Crystals that contain copper: calculated Fermi velocity and density of states near the Fermi level

The following table gives Fermi velocity and density of states near the Fermi level for 12 crystals that contain copper. The values were obtained with r2SCAN+D3(BJ), as implemented in GPAW. Only the chemical formula is needed for the mean atomic mass, so it is not a result of the calculations.

| crystal | structure | mean Fermi velocity (×10⁵ m/s) | DOS within 0.2 eV of the Fermi level (states/eV per atom) | mean atomic mass (u) |
|---|---|---|---|---|
| InCu2Au | F-43m | 13.5 | 0.250 | 109.72 |
| CuTe | rock salt | 9.8 | 0.471 | 95.57 |
| Cu2TeS | P4mm | 4.4 | 0.617 | 71.69 |
| CuSe | wurtzite | 5.0 | 0.713 | 71.26 |
| CuSe | rock salt | 8.5 | 0.494 | 71.26 |
| CuSe | Pmmn | 5.3 | 0.441 | 71.26 |
| CuS | rock salt | 7.8 | 0.509 | 47.80 |
| CuS | wurtzite | 4.5 | 0.741 | 47.80 |
| CuCl2 | fluorite | 1.8 | 1.500 | 44.82 |
| CuCl2 | CdI2 type | 1.2 | 1.194 | 44.82 |
| CuS2 | R-3m | 5.5 | 0.587 | 42.56 |
| CuO2 | R-3m | 2.3 | 0.893 | 31.85 |

The density of states near the Fermi level ranges from 0.250 states/eV per atom for InCu2Au to 1.500 states/eV per atom for CuCl2 (fluorite). In general, the Fermi velocity is lower where the density of states near the Fermi level is higher. The tendency fails for CuSe (rock salt) and CuSe (Pmmn). Although CuSe (rock salt) has the higher density of states near the Fermi level, 0.494 states/eV per atom against 0.441 states/eV per atom, its Fermi velocity of 8.5 ×10⁵ m/s is higher than the 5.3 ×10⁵ m/s of CuSe (Pmmn). The density of states near the Fermi level decreases steadily down the group in the series CuS (rock salt) 0.509 states/eV per atom, CuSe (rock salt) 0.494 states/eV per atom, CuTe 0.471 states/eV per atom.